The unnamed code was used with HSE06 to calculate band gaps. The calculations cover 6 crystals that contain zirconium. The table below gives the results. Unlike the other values, the mean atomic mass requires no calculation. The formula determines it.

```
crystal         structure  mean atomic mass (u)  band gap (eV)
ZrO2             P4_2/nmc                 41.07            5.7
ZrO2               Pca2_1                 41.07            5.6
BaZrO3   cubic perovskite                 55.31            4.7
BaZrS3               Pnma                 64.95            1.8
ZrCl2                 R3m                 54.04            1.7
ZrSe2           CdI2 type                 83.06            1.0
```

As a rule, the mean atomic mass is lower in crystals whose band gap is larger. Compare BaZrO3 with ZrCl2. The band gap is 4.7 eV for BaZrO3 and 1.7 eV for ZrCl2, so it is larger for BaZrO3. The mean atomic mass is 55.31 u for BaZrO3 and 54.04 u for ZrCl2, which is higher for BaZrO3.